## Maximum gap near the Fermi level and maximum atomic spin moment for point defects in crystals that contain oxygen: calculated values

The table below gives the maximum gap near the Fermi level and maximum atomic spin moment of 16 point defects in crystals that contain oxygen, as calculated with r2SCAN in VASP. All structures used here had first been relaxed with PBEsol.

| crystal | crystal structure | defect | max. gap near the Fermi level (eV) | max. spin moment of an atom (μB) |
|---|---|---|---|---|
| La2SeO2 | C2/m | La vacancy, +1% biaxial strain in the (10-10) plane, cell of 29 atoms | 3.00 | 0.27 |
| NaTaGeO5 | C2/c | Ta vacancy, cell of 31 atoms | 2.17 | 0.99 |
| Zn2SiO4 | I-42d | In-doped, cell of 28 atoms | 2.70 | 0.13 |
| ScAlIn2O6 | R3 | In vacancy (site 1 of 2), cell of 39 atoms | 2.47 | 0.51 |
| MgAl2O4 | R3m | Si-doped, cell of 28 atoms | 2.06 | 0.31 |
| MnO | R-3m | O vacancy, −3.6% biaxial strain in the (0001) plane, cell of 27 atoms | 1.24 | 4.43 |
| LaTaO4 | C2/c | La vacancy, cell of 23 atoms | 2.85 | 0.51 |
| CdAs2O6 | P-31m | Si-doped, cell of 27 atoms | 2.92 | 0.10 |
| ZrTiPb2O6 | P4mm | 8.33% N | 1.90 | 0.52 |
| ZnBe3O4 | I-42m | Be vacancy (site 2 of 2), +0.5% biaxial strain in the (001) plane, cell of 39 atoms | 4.89 | 0.26 |
| SiO2 | rutile | 12.5% F | 3.58 | 0.36 |
| Si3GeO8 | C2/m | 12.5% N | 2.62 | 0.60 |
| Li3Al2GaO6 | C2/m | Li-on-Al antisite, cell of 36 atoms | 5.77 | 0.26 |
| Sc2AlGaO6 | R3 | Al interstitial, cell of 41 atoms | 2.86 | 0.25 |
| AlCuO2 | R-3m | Cu-on-Al antisite, +0.8% biaxial strain in the (0001) plane, cell of 28 atoms | 1.94 | 0.82 |
| YTaO4 | P2/c | Ta interstitial, cell of 25 atoms | 2.71 | 0.34 |

Of all crystals listed, the O vacancy in MnO has the largest maximum atomic spin moment, at 4.43 μB, and Si-doped CdAs2O6 the smallest, at 0.10 μB. A tendency can be seen for the maximum atomic spin moment to be smaller where the maximum gap near the Fermi level is larger. An exception is seen with SiO2 with 12.5% F and In-doped Zn2SiO4: SiO2 with 12.5% F has the larger maximum gap near the Fermi level (3.58 eV against 2.70 eV), yet its maximum atomic spin moment (0.36 μB) is larger than that of In-doped Zn2SiO4 (0.13 μB). A further exception is found for the La vacancy in LaTaO4 and Si-doped MgAl2O4: the La vacancy in LaTaO4 has the larger maximum gap near the Fermi level (2.85 eV against 2.06 eV), yet its maximum atomic spin moment is larger than that of Si-doped MgAl2O4 (0.51 μB against 0.31 μB).